## Longitudinal speed of sound and density computed for a set of crystals of space group P6_3mc

The values of longitudinal speed of sound and density shown here for 11 crystals of space group P6_3mc were obtained from calculations with PET-OMat-S, run in UPET 0.3.1.

```
crystal   longitudinal speed of sound (km/s)  density (g/cm³)
Cs6ZnSe4                                 2.4             4.19
Ga2InAs3                                 4.3             5.15
MoSiC2                                   7.5             5.29
TaSiC2                                   6.2             7.80
Ga4SbAs3                                 4.3             5.13
SrYMg4                                   4.5             2.68
NbSiC2                                   7.7             4.81
ZrTaAlC                                  5.9             8.15
TaCrAlC                                  5.9             8.66
LiMgSb                                   3.9             3.44
VSiC2                                    8.9             3.85
```

In longitudinal speed of sound, the table spans from Cs6ZnSe4, at 2.4 km/s, up to VSiC2, at 8.9 km/s. No clear connection between density and longitudinal speed of sound can be seen among these crystals. Averaged over the 6 crystals that contain carbon, the longitudinal speed of sound is 7.0 km/s, while the remaining crystals average 3.9 km/s.